**Mean nearest-neighbour distance and band gap of sheets that contain platinum**

I calculated the mean nearest-neighbour distance and band gap of 10 sheets that contain platinum with PBE+D3(BJ) in GPAW, and the results are in the table below.

<table>
<tr><th>crystal</th><th>form</th><th>mean nearest-neighbour distance (Å)</th><th>band gap (eV)</th></tr>
<tr><td>Pt3SeS5</td><td>single layer</td><td>2.4055</td><td>1.724</td></tr>
<tr><td>PtO2</td><td>turned 180°, O over a deeper O</td><td>2.0423</td><td>1.532</td></tr>
<tr><td>PtSnSeS3</td><td>single layer</td><td>2.4470</td><td>1.199</td></tr>
<tr><td>Pt2TeS3</td><td>single layer</td><td>2.4648</td><td>0.329</td></tr>
<tr><td>ZrPtTe2Se2</td><td>single layer</td><td>2.6184</td><td>0.150</td></tr>
<tr><td>PdPtTe2Se2</td><td>2 layers</td><td>2.5868</td><td>0.000</td></tr>
<tr><td>PtPI</td><td>2 layers</td><td>2.5571</td><td>0.000</td></tr>
<tr><td>VPtTe2Se2</td><td>2 layers</td><td>2.5183</td><td>0.000</td></tr>
<tr><td>Pt2TeSe3</td><td>3 layers</td><td>2.5663</td><td>0.000</td></tr>
<tr><td>PtTe</td><td>3 layers</td><td>2.6026</td><td>0.000</td></tr>
</table>

The band gap and the mean nearest-neighbour distance mostly move in opposite directions here: when the band gap is larger, the mean nearest-neighbour distance tends to be smaller. This does not hold for ZrPtTe2Se2 and PtPI. Although ZrPtTe2Se2 has a larger band gap, 0.150 eV against 0.000 eV, its mean nearest-neighbour distance of 2.6184 Å is larger than the 2.5571 Å of PtPI. For the 6 crystals that contain tellurium, the average band gap is 0.080 eV. For all the others it is 1.114 eV.